A table of maximum atomic spin moment and Fermi velocity for crystals that contain iron

This table shows the maximum atomic spin moment and Fermi velocity of 14 crystals that contain iron. None of the values is measured: all were calculated in GPAW 26.7.0 with PW91. The crystal structures were relaxed beforehand with PBEsol, a different method from the one used for these values.

```
crystal            max. spin moment of an atom (μB)  mean Fermi velocity (×10⁵ m/s)
Zn2CrFe (P4/mmm)                              2.679                            2.53
MnFe3 (P4/mmm)                                2.272                            2.54
Zn2FeW (P4/mmm)                               2.451                            4.64
ZnFeO2 (P4/mmm)                               3.517                            2.11
FePt (CsCl type)                              2.913                            3.27
MnFePd (P3m1)                                 3.137                            3.12
CrFeTeSe (P3m1)                               2.870                            3.13
AlFe (CsCl type)                              0.705                            3.23
FePd3 (C2/m)                                  3.077                            3.34
NbZn2Fe (P4/mmm)                              2.390                            4.21
TaFe2W (Heusler)                              1.396                            3.09
FeCoPt2 (Heusler)                             2.933                            2.60
MnFePdSi (F-43m)                              3.126                            4.23
Fe3Pt (P4/mmm)                                2.727                            2.51
```

The maximum atomic spin moment ranges from 0.705 μB for AlFe to 3.517 μB for ZnFeO2. No clear connection between the maximum atomic spin moment and the Fermi velocity can be seen among the crystals listed. Among the crystals, 3 contain palladium. Their mean maximum atomic spin moment is 3.113 μB, against 2.441 μB for the other crystals. A similar maximum atomic spin moment does not mean a similar Fermi velocity. MnFePd (3.137 μB) and MnFePdSi (3.126 μB) show this, with Fermi velocities of 3.12 ×10⁵ m/s and 4.23 ×10⁵ m/s.